Computed maximum zone-centre phonon frequency without LO shift and band gap for crystals of two elements

The maximum zone-centre phonon frequency without LO shift and band gap reported here for 19 crystals of two elements are calculated values. I obtained them with rev-vdW-DF2, as implemented in Quantum ESPRESSO, and list them in the table. The mean atomic mass follows from the formula and does not depend on the calculations.

| crystal | mean atomic mass (u) | max. phonon at Γ, no LO shift (cm⁻¹) | band gap (eV) |
|---|---|---|---|
| SnSe (P4/nmm) | 99 | 127 | 0.000 |
| PbBr2 (Cmce) | 122 | 143 | 2.371 |
| ZrSe2 (fluorite) | 83 | 156 | 0.000 |
| NiHg (CsCl type) | 130 | 176 | 0.000 |
| HfTe2 (P6_3/mmc) | 145 | 186 | 0.000 |
| HgCl2 (R-3m) | 90 | 208 | 1.802 |
| InSe (R3m) | 97 | 217 | 0.162 |
| NiTe2 (CdI2 type) | 105 | 224 | 0.000 |
| HfSe2 (P6_3/mmc) | 112 | 226 | 0.000 |
| LiF (I4/mmm) | 13 | 457 | 6.760 |
| NbC (rock salt) | 52 | 529 | 0.000 |
| TaC (rock salt) | 96 | 551 | 0.000 |
| PbF4 (I4/mmm) | 57 | 566 | 1.909 |
| B2Te3 (R-3c) | 81 | 666 | 0.369 |
| SnC (P-6m2) | 65 | 709 | 0.241 |
| GaN (Fmm2) | 42 | 713 | 0.745 |
| B2S3 (R-3c) | 24 | 855 | 1.190 |
| P2O3 (Fd-3m) | 22 | 869 | 4.089 |
| BP (Fmm2) | 21 | 957 | 0.000 |

Of the crystals in the table, BP has the highest maximum zone-centre phonon frequency without LO shift, 957 cm⁻¹, and SnSe has the lowest, 127 cm⁻¹. As a rule, though not without exception, a crystal with a higher maximum zone-centre phonon frequency without LO shift has a lower mean atomic mass here. I find a departure from this tendency in HfSe2 and ZrSe2. The maximum zone-centre phonon frequency without LO shift is 226 cm⁻¹ for HfSe2 and 156 cm⁻¹ for ZrSe2, so it is higher for HfSe2, yet the mean atomic mass of HfSe2, 112 u, is higher than the 83 u of ZrSe2. Splitting the table, the 3 crystals that contain boron average 826 cm⁻¹ in maximum zone-centre phonon frequency without LO shift, while the others average 379 cm⁻¹.